**Computed elastic constant C11 and mean nearest-neighbour distance for crystals that contain indium**

For 12 crystals that contain indium, the elastic constant C11 and mean nearest-neighbour distance were calculated with MACE-MPA-0 using MACE 0.3.16. The results are tabulated below.

| crystal | structure | C11 (GPa) | mean nearest-neighbour distance (Å) |
|---|---|---|---|
| ScInN2 | P-3m1 | 341.46 | 2.30 |
| Al2Ga3InN6 | P3m1 | 313.69 | 1.95 |
| InPt2Ir | P4/mmm | 273.83 | 2.84 |
| ScInO3 | cubic perovskite | 254.57 | 2.22 |
| InCoNi2Sb | P3m1 | 197.04 | 2.49 |
| AlInC3N6 | R3c | 139.99 | 1.39 |
| Al2InAs3 | P3m1 | 113.28 | 2.50 |
| InNiAgAu | F-43m | 112.03 | 2.80 |
| Zr2InBiTe2 | P-4m2 | 111.36 | 3.04 |
| In2AsP | R3m | 100.11 | 2.61 |
| GaInAgPt | F-43m | 64.07 | 2.88 |
| Mg14InSb | P-6m2 | 59.65 | 3.16 |

The mean nearest-neighbour distance mostly fell as the elastic constant C11 rose across the table. Against this, ScInN2 had a higher elastic constant C11 than AlInC3N6 (341.46 GPa and 139.99 GPa), while its mean nearest-neighbour distance was larger (2.30 Å and 1.39 Å). The largest mean nearest-neighbour distance in the table belonged to Mg14InSb (3.16 Å), the smallest to AlInC3N6 (1.39 Å).